This memo reports the density of states near the Fermi level, substitution energy, change in volume per atom and distance to the site's neighbours of 10 zinc-doped crystals. All values were calculated with r2SCAN using VASP.

```
crystal     crystal structure                      defect  DOS within 0.4 eV of the Fermi level (states/eV per atom)  substitution energy (eV)  change in volume (%)  mean distance to neighbours (Å)
HgPt3              Cu3Au type  Zn-doped, cell of 32 atoms                                                        0.8                     -1.53                 -1.19                           2.7821
InB2As2P                 P3m1  Zn-doped, cell of 24 atoms                                                        0.1                     -0.43                  3.38                           2.3403
LaAl2Ge2                P-3m1  Zn-doped, cell of 30 atoms                                                        0.3                     -0.14                 -0.16                           2.5765
TaNbGa6                P4/mmm  Zn-doped, cell of 32 atoms                                                        0.2                     -0.13                 -0.20                           2.7986
Na3In2Ag                Fd-3m  Zn-doped, cell of 24 atoms                                                        0.3                      0.18                 -0.35                           2.9104
AlIn2Sb2As               P3m1  Zn-doped, cell of 24 atoms                                                        0.1                      0.38                 -0.89                           2.6251
GaB5As3P3                P3m1  Zn-doped, cell of 36 atoms                                                        0.1                      0.45                  2.75                           2.2627
Ti4As3                  I-43d  Zn-doped, cell of 28 atoms                                                        0.7                      1.69                 -0.21                           2.6959
B4AsN3                   Pmm2  Zn-doped, cell of 32 atoms                                                        0.0                      1.91                  3.59                           1.9117
Al3Ga3PN5                P3m1  Zn-doped, cell of 36 atoms                                                        0.0                      2.31                  0.42                           2.0808
```

At 3.59 %, the change in volume per atom of Zn-doped B4AsN3 is the largest in this set. That of Zn-doped HgPt3, at -1.19 %, is the smallest. The change in volume per atom tends to decrease as the distance to the site's neighbours increases. Crystals whose distance to the site's neighbours is larger mostly show a smaller change in volume per atom. One exception is Zn-doped TaNbGa6, compared with Zn-doped AlIn2Sb2As. Although the distance to the site's neighbours of Zn-doped TaNbGa6 is larger (2.7986 Å against 2.6251 Å), its change in volume per atom (-0.20 %) is larger than that of Zn-doped AlIn2Sb2As (-0.89 %). Separating the 3 crystals that contain boron from the rest gives mean changes in volume per atom of 3.24 % and -0.37 %, respectively. The defects are treated as neutral, and the energies are referenced to the pure elements as the source and sink of atoms.